Crystals of space group P3m1 that contain tellurium: formation energy, density and lattice parameter a

In this example, 13 crystals of space group P3m1 that contain tellurium are compared. Their formation energy, density and lattice parameter a were calculated with vdW-DF-cx, using SIESTA. The mean atomic mass in the table is not a result of the calculations. It follows directly from the formula.

| crystal | formation energy (eV/atom) | density (g/cm³) | a (Å) | mean atomic mass (u) |
|---|---|---|---|---|
| ScInGe2Te5 | -0.47 | 5.989 | 4.21 | 105 |
| FePb2TeSe2 | -0.20 | 7.925 | 4.19 | 126 |
| ScGaGe2Te5 | -0.45 | 5.914 | 4.13 | 100 |
| Sc2Ge2Te5 | -0.73 | 5.681 | 4.08 | 97 |
| Pd4SnTe5Se5 | -0.23 | 7.455 | 3.95 | 105 |
| Ga4TeSe3 | -0.51 | 5.007 | 3.89 | 80 |
| ZrPd4Te5Se5 | -0.39 | 7.348 | 3.88 | 103 |
| HfNbTe3S | -0.79 | 7.276 | 3.68 | 114 |
| TiMo4Te6Se4 | -0.34 | 7.188 | 3.48 | 101 |
| NbWTe3S | -0.38 | 8.041 | 3.48 | 115 |
| WMo2Te4Se2 | -0.30 | 7.926 | 3.46 | 116 |
| WMoTeSe3 | -0.48 | 8.304 | 3.36 | 107 |
| W4Te3S5 | -0.57 | 8.742 | 3.30 | 107 |

The lattice parameter a ranges from 3.30 Å for W4Te3S5 to 4.21 Å for ScInGe2Te5. As a rule, crystals with a larger lattice parameter a are seen to have a lower density, although there are exceptions. The trend does not hold everywhere. Compared with Ga4TeSe3, FePb2TeSe2 has a larger lattice parameter a (4.19 Å against 3.89 Å), but its density is higher (7.925 g/cm³ against 5.007 g/cm³). Another exception is seen when Pd4SnTe5Se5 is compared with TiMo4Te6Se4. Although the lattice parameter a of Pd4SnTe5Se5 is larger (3.95 Å versus 3.48 Å), the density of Pd4SnTe5Se5 is higher, with 7.455 g/cm³ against 7.188 g/cm³. If Ga4TeSe3 is compared with ZrPd4Te5Se5, almost equal values of lattice parameter a are found, 3.89 Å and 3.88 Å. The density is clearly different, though: 5.007 g/cm³ and 7.348 g/cm³.

It should be kept in mind that such calculations cannot tell whether every crystal listed here can actually be made. Some are known only from calculations.